# Computed formation energies for crystals that contain silicon

Listed here are 11 crystals that contain silicon together with their formation energies, which were computed with PBEsol using GPAW. Unlike the other columns, the mean atomic mass is derived from the formula rather than calculated.

```
crystal	formation energy (eV/atom)	mean atomic mass (u)
Si3Sn3Pb4 (Cm)	0.2450	126.92
Pt2SiGe (P2_1)	-0.4542	122.72
Ni4Pt4Si5Ge3 (Pm)	-0.5707	85.84
Cu2HgSiSe4 (I-4)	-0.2667	83.96
TiWSi2Ge2 (F222)	-0.3470	72.19
Co5Ni2Si2Ge2 (P3m1)	-0.3389	55.77
Ni6IrRuSi8 (Pm)	-0.6006	54.38
ScNbSi4 (F222)	-0.5733	41.70
SiGeSn2O8 (Immm)	-1.9177	38.84
SiO2 (I4/mmm)	-2.7542	20.03
Si3CO8 (C2/m)	-1.8395	18.69
```

The mean atomic mass and the formation energy tend to rise together: where the mean atomic mass is higher, the formation energy is mostly higher too. This is not without exceptions. Ni4Pt4Si5Ge3, whose mean atomic mass of 85.84 u is higher than that of Co5Ni2Si2Ge2 (55.77 u), has a formation energy of -0.5707 eV/atom, which is lower than the -0.3389 eV/atom of Co5Ni2Si2Ge2. The formation energy is highest for Si3Sn3Pb4, at 0.2450 eV/atom, and lowest for SiO2, at -2.7542 eV/atom.